Crystals that contain gallium, with calculated longitudinal speed of sound and mean nearest-neighbour distance

Calculations with MACE-MPA-0+D3(BJ) in MACE gave the longitudinal speed of sound and mean nearest-neighbour distance of 11 crystals that contain gallium, which are collected in the table.

```
crystal	structure	longitudinal speed of sound (km/s)	mean nearest-neighbour distance (Å)
AlGa2InO6	R3	7.149	1.936
GaAlP2	P3m1	6.820	2.362
AlGaIn2O6	P-6m2	6.762	1.971
Al4Ga2As3P3	Pm	6.230	2.380
Al2GaSbAsP	P1	5.494	2.416
GaAlAs2	Pmn2_1	5.382	2.453
YGaO3	P3m1	5.106	2.021
GdGaO3	R3c	4.941	2.026
Ga3In2As5	Cm	4.241	2.500
GaInAs2	P-4m2	4.152	2.528
GaIn3Bi2As2	P-4m2	3.314	2.695
```

The mean nearest-neighbour distance ranges from 1.936 Å for AlGa2InO6 to 2.695 Å for GaIn3Bi2As2. As a tendency, the crystals whose mean nearest-neighbour distance is larger show a lower longitudinal speed of sound. An exception is found in Al4Ga2As3P3 and YGaO3: the mean nearest-neighbour distance of Al4Ga2As3P3 is larger (2.380 Å against 2.021 Å), but its longitudinal speed of sound of 6.230 km/s is higher than the 5.106 km/s of YGaO3.